We use Quantum ESPRESSO with PBE to calculate the density, minimum direct gap and volume per atom of 11 crystals that contain cadmium. The table shows the results. The formula of each crystal fixes its mean atomic mass, so this column is not a result of the calculations.

```
crystal            mean atomic mass (u)  density (g/cm³)  minimum direct gap (eV)  volume per atom (Å³)
ZrTa2CdO8 (Cm)                     57.8              7.1                     3.38                 13.46
Cd4HgTe5 (Imm2)                   128.8              5.9                     0.23                 36.54
CdPtF6 (R-3)                       52.7              5.8                     2.05                 15.04
Cd5HgSe4S2 (P3m1)                  95.2              5.5                     0.22                 28.75
ZnCdTe2 (Pmn2_1)                  108.2              5.5                     0.72                 32.83
CdSe (P6_3mc)                      95.7              5.3                     0.47                 29.87
ZnCd2Se3 (I-4m2)                   87.9              5.3                     0.60                 27.47
ZnCdSe2 (R3m)                      83.9              5.2                     0.59                 26.58
Ba3CdF8 (Pm-3m)                    56.4              5.0                     4.64                 18.71
CdZnS2 (P6_3mc)                    60.5              4.4                     1.28                 23.05
CsLiCdF4 (P4/mmm)                  46.9              3.7                     3.88                 20.98
```

As a rule, the table shows a higher mean atomic mass for crystals whose volume per atom is larger. CsLiCdF4 does not follow this trend. Its volume per atom is larger than that of ZrTa2CdO8 (20.98 Å³ against 13.46 Å³), but its mean atomic mass is lower (46.9 u against 57.8 u). At 36.54 Å³, the volume per atom of Cd4HgTe5 is the largest volume per atom in the table. The smallest volume per atom belongs to ZrTa2CdO8, with 13.46 Å³. If we split the table, the 3 crystals that contain fluorine reach a mean volume per atom of 18.24 Å³, and the rest reach 27.32 Å³.